### Data brief: minimum direct gap and mean nearest-neighbour distance of films with (010) faces that contain oxygen

The minimum direct gap and mean nearest-neighbour distance of 12 films with (010) faces that contain oxygen were computed at the PBE level with Quantum ESPRESSO 7.5. The table below gives the results.

```
crystal	crystal structure	film	minimum direct gap (eV)	mean nearest-neighbour distance (Å)
SiGeO4(010)	Pc	14.3 Å	2.9	1.655
Ti2N2O(010)	Cc	10.3 Å	1.7	1.885
SiO2(010)	Pna2_1	10.7 Å	3.8	1.601
TeO2(010)	P2_12_12_1	5.1 Å	3.1	1.874
YTaO4(010)	P2/c	5.5 Å	4.7	1.947
MgZnO2(010)	C2/m	7.6 Å	0.9	2.055
Ta2O5(010)	Pmmn	19.7 Å	2.0	1.933
TiSiO4(010)	Cmmm	12.7 Å	1.2	1.816
TaVO5(010)	P2_1/m	5.6 Å	2.2	1.775
Li2TaNbO6(010)	Amm2	13.3 Å	3.3	1.898
TaGaO4(010)	Pmc2_1	10.0 Å	3.0	1.954
LuTaO4(010)	Pc	10.2 Å	4.7	1.946
```

No clear relation between the minimum direct gap and the mean nearest-neighbour distance appeared in this table.